Calculated density of states near the Fermi level and mean nearest-neighbour distance of crystals that contain selenium

For 8 crystals that contain selenium we calculated the density of states near the Fermi level and mean nearest-neighbour distance with LDA in SIESTA 5.4.2. The values are set out in the following table. Mean atomic mass is included for reference. It is set by the formula and is not a calculated quantity.

| crystal | structure | DOS within 0.2 eV of the Fermi level (states/eV per atom) | mean atomic mass (u) | mean nearest-neighbour distance (Å) |
|---|---|---|---|---|
| VSnSe2S2 | P3m1 | 0.44 | 65.29 | 2.5131 |
| VSnSe4 | P-3m1 | 0.48 | 80.92 | 2.6084 |
| TiSn2Se6 | R-3 | 0.51 | 84.35 | 2.6041 |
| VPt2Se6 | P-3m1 | 0.38 | 101.66 | 2.5048 |
| Cd2TeSe | P4/nmm | 0.33 | 107.85 | 2.7879 |
| Cd4Te3Se | R-3m | 0.37 | 113.93 | 2.9114 |
| Zr2Pb2Te3Se3 | Amm2 | 0.26 | 121.66 | 2.7730 |
| HfSe | WC type | 0.07 | 128.73 | 2.6795 |

Broadly, density of states near the Fermi level and mean atomic mass move in opposite directions: where the density of states near the Fermi level is higher, the mean atomic mass is usually lower. This does not hold for every pair. TiSn2Se6 has the higher density of states near the Fermi level (0.51 states/eV per atom against 0.44 states/eV per atom for VSnSe2S2), yet its mean atomic mass is higher: 84.35 u against 65.29 u. The density of states near the Fermi level ranges from 0.07 states/eV per atom for HfSe to 0.51 states/eV per atom for TiSn2Se6.